Crystals that contain rhodium: densities of states near the Fermi level

This table gives calculated values of the densities of states near the Fermi level for 8 crystals that contain rhodium, obtained with optB88-vdW in VASP 6.6.1. Structural relaxation preceded the calculations and was done with PBEsol. The mean atomic masses are determined by the formulas, not by the calculations.

| crystal | structure | DOS within 0.2 eV of the Fermi level (states/eV per atom) | mean atomic mass (u) |
|---|---|---|---|
| PtRhRu2 | P3m1 | 1.2 | 125 |
| Co2PtRh | P3m1 | 1.1 | 104 |
| PtRhMo2 | P3m1 | 1.1 | 122 |
| Cu2PtRh | P3m1 | 1.0 | 106 |
| TiAlCoRh | P4mm | 0.6 | 59 |
| MnRhB2P2 | Pm | 0.4 | 40 |
| Rh3Si2 | P-3m1 | 0.2 | 73 |
| Li4RhH4 | I4/m | 0.1 | 15 |

No crystal in the table exceeds the density of states near the Fermi level of PtRhRu2, which is 1.2 states/eV per atom, and none falls below that of Li4RhH4, which is 0.1 states/eV per atom. Sorted by mean atomic mass, the crystals fall roughly into the same order by density of states near the Fermi level. A higher mean atomic mass usually comes with a higher density of states near the Fermi level. The tendency does not hold for Cu2PtRh and Co2PtRh. The mean atomic mass of Cu2PtRh, 106 u, is higher than that of Co2PtRh, 104 u, but its density of states near the Fermi level, 1.0 states/eV per atom, is lower than the 1.1 states/eV per atom of Co2PtRh. Averaged over the 4 crystals that contain platinum, the density of states near the Fermi level is 1.1 states/eV per atom, compared with 0.3 states/eV per atom for the rest.